Here are 14 crystals that contain molybdenum with their longitudinal speed of sound, Debye temperature and elastic constant C11. Every value was computed with SevenNet-l3i5, and the runs were done in SevenNet.

| crystal | longitudinal speed of sound (km/s) | elastic Debye temperature (K) | C11 (GPa) |
|---|---|---|---|
| SrCaMo2O8 (I-4) | 4.909 | 350 | 111.9 |
| Ta3Mo3C2N (P3) | 5.427 | 368 | 346.1 |
| NbMo (CsCl type) | 5.473 | 279 | 283.8 |
| HfMoN (P3m1) | 5.682 | 360 | 390.5 |
| V3Mo (P4/mmm) | 5.811 | 340 | 235.9 |
| Hf2NbMoN4 (I-4m2) | 5.817 | 374 | 467.6 |
| Nb2AlCo7Mo3 (R3m) | 6.213 | 411 | 369.8 |
| Ti3Co8Mo (R3m) | 6.261 | 452 | 325.4 |
| ZrMoN2 (P-6) | 6.686 | 406 | 317.5 |
| CoNiMoSi6 (I4mm) | 6.714 | 400 | 189.5 |
| HfMo2C3 (P-3m1) | 6.913 | 527 | 495.2 |
| W2MoO9 (P-3m1) | 7.855 | 595 | 357.7 |
| ReMoO6 (P4/mmm) | 7.917 | 601 | 574.1 |
| VMo2C3 (P-6m2) | 8.556 | 703 | 537.1 |

There is a general tendency for a higher Debye temperature to come with a higher elastic constant C11, with some exceptions. An exception to this trend shows up with HfMoN and Ti3Co8Mo. Although HfMoN has the higher elastic constant C11 of the two (390.5 GPa against 325.4 GPa), its Debye temperature is lower, at 360 K against 452 K.